Calculated effective hole mass, effective electron mass and mean nearest-neighbour distance of crystals of four elements

Here we compare 16 crystals of four elements in terms of their effective hole mass, effective electron mass and mean nearest-neighbour distance. The values were computed with r2SCAN, using the unnamed plane-wave code.

| crystal | hole mass (mₑ) | electron mass (mₑ) | mean nearest-neighbour distance (Å) |
|---|---|---|---|
| NaLuTi2O6 (Amm2) | 1.49 | 1.619 | 1.956 |
| TiZnSeC (R3m) | 0.82 | 0.960 | 2.063 |
| Y2ScAlO6 (P-6m2) | 1.49 | 0.884 | 2.011 |
| YBiSeO2 (Cmcm) | 0.63 | 0.585 | 2.467 |
| ScAlInN3 (P-3m1) | 0.63 | 0.582 | 2.177 |
| Li2TaNbSe6 (R3) | 2.53 | 0.525 | 2.476 |
| Sc4AlInN6 (C2/m) | 0.52 | 0.434 | 2.184 |
| YSc4BN6 (P3m1) | 2.76 | 0.345 | 1.983 |
| LaLuIn2O6 (I-42m) | 0.81 | 0.338 | 2.162 |
| YSc2Al2N5 (R-3m) | 0.45 | 0.336 | 2.178 |
| Cs4CdAsP (R3m) | 1.35 | 0.297 | 3.132 |
| Al6As3P2N (Cm) | 0.40 | 0.235 | 2.234 |
| Zr2HfTiSe8 (P-4m2) | 0.25 | 0.178 | 2.643 |
| Al3AgAs2Se2 (P-4m2) | 0.42 | 0.163 | 2.464 |
| Mg2Cd2HgSe5 (C2) | 0.41 | 0.147 | 2.599 |
| Zn4CdTeSe4 (Imm2) | 0.56 | 0.113 | 2.503 |

In this set, no crystal exceeds Cs4CdAsP in mean nearest-neighbour distance (3.132 Å), and none falls below NaLuTi2O6 (1.956 Å). Crystals with a larger mean nearest-neighbour distance mostly show a smaller effective electron mass, even if a few do not follow this pattern. One exception is YBiSeO2: its mean nearest-neighbour distance of 2.467 Å is larger than that of LaLuIn2O6 (2.162 Å), but its effective electron mass, 0.585 mₑ, is larger than the 0.338 mₑ of LaLuIn2O6.